## Table of change in volume per atom, density of states near the Fermi level and distance to the site's neighbours for point defects in crystals that contain platinum

This table holds 12 point defects in crystals that contain platinum. For each one it gives the change in volume per atom, density of states near the Fermi level and distance to the site's neighbours, as calculated with r2SCAN in VASP.

| crystal | crystal structure | defect | change in volume (%) | DOS within 0.4 eV of the Fermi level (states/eV per atom) | mean distance to neighbours (Å) |
|---|---|---|---|---|---|
| Al4CuPt3 | R3 | 25% Sn | 8.2 | 0.267 | 2.75 |
| Co3Ni3Pt2 | P4mm | 16.7% Zn | 1.2 | 0.903 | 2.62 |
| Ag2Pt3 | C2/m | 25% Cd | 1.1 | 0.680 | 2.85 |
| Pt3IrSi4 | Pm | 12.5% Ga | 0.7 | 0.191 | 2.63 |
| LaPt3Si | P4mm | Ga-doped, cell of 30 atoms | 0.6 | 0.460 | 2.47 |
| Al7Pt3WMo | P312 | 16.7% Ga | 0.3 | 0.439 | 2.79 |
| PdPtGe | Pm | 11.1% Zn | 0.2 | 0.187 | 2.79 |
| Pt | fcc | Mo-doped, cell of 27 atoms | -0.1 | 1.311 | 2.75 |
| Au3Pt4 | R-3m | 6.25% Pd | -0.1 | 0.926 | 2.83 |
| PtSb2 | Pa-3 | Ir-doped, cell of 24 atoms | -0.4 | 0.199 | 2.65 |
| Pt3Pb | Cu3Au type | Sb-doped, cell of 32 atoms | -0.4 | 0.327 | 2.86 |
| Pt2Si | P-62m | 16.7% Ni | -2.9 | 0.270 | 2.72 |

The density of states near the Fermi level ranges from 0.187 states/eV per atom for PdPtGe with 11.1% Zn to 1.311 states/eV per atom for Mo-doped Pt. In this table, the distance to the site's neighbours and the density of states near the Fermi level show no clear relation. The distance to the site's neighbours is almost equal for Co3Ni3Pt2 with 16.7% Zn (2.62 Å) and Pt3IrSi4 with 12.5% Ga (2.63 Å). The density of states near the Fermi level is not: 0.903 states/eV per atom for Co3Ni3Pt2 with 16.7% Zn, 0.191 states/eV per atom for Pt3IrSi4 with 12.5% Ga.